The table below lists the elastic constant C12, shear modulus and elastic constant C33 of 19 crystals that contain manganese, all calculated with PET-OMat-S in UPET.

| crystal | C12 (GPa) | shear modulus (GPa) | C33 (GPa) |
|---|---|---|---|
| Mn3Fe3Ni4 (P4/mmm) | -29 | 84.1 | 206.3 |
| Mn5Co9 (P3m1) | 7 | 116.0 | 264.5 |
| MnCdSe2 (R3m) | 38 | 12.8 | 69.0 |
| Li2MnCoAs2 (P-4m2) | 44 | 34.2 | 95.3 |
| MnCrTe2 (P4/mmm) | 48 | 26.9 | 119.9 |
| Mn3Co (P4/mmm) | 55 | 60.9 | 151.5 |
| Mn3RuTe8 (R-3) | 57 | 70.3 | 161.5 |
| Mn2CdNi (P4/mmm) | 59 | 43.2 | 130.2 |
| MnGa2Ir (P4/mmm) | 60 | 50.7 | 138.8 |
| ScMn6Si3Sn3 (P-6m2) | 69 | 77.0 | 204.0 |
| Mn2CoNi12Pd (I4/mmm) | 77 | 86.0 | 244.9 |
| MnFeC2O6 (R-3) | 78 | 47.2 | 128.9 |
| Mn3Co4 (R-3m) | 93 | 139.5 | 489.2 |
| LuMnCoSi2 (I-4m2) | 95 | 65.6 | 165.9 |
| MnFeSb (P-62m) | 98 | 18.9 | 102.6 |
| Mn3Ni8Pt (P4/mmm) | 131 | 91.9 | 236.6 |
| MnAl2Ni3 (P4/mmm) | 145 | 52.1 | 181.2 |
| MnCoNi3Pt3 (P-4m2) | 151 | 82.5 | 252.7 |
| Mn6PtIr (P-6m2) | 154 | 96.8 | 298.5 |

Of the crystals in the table, Mn3Co4 had the highest shear modulus (139.5 GPa) and MnCdSe2 the lowest shear modulus (12.8 GPa). Crystals with a higher shear modulus mostly had a higher elastic constant C33 as well. Mn3RuTe8 and MnAl2Ni3 were one exception. Although Mn3RuTe8 had the higher shear modulus (70.3 GPa, against 52.1 GPa for MnAl2Ni3), its elastic constant C33 of 161.5 GPa was lower than the 181.2 GPa of MnAl2Ni3.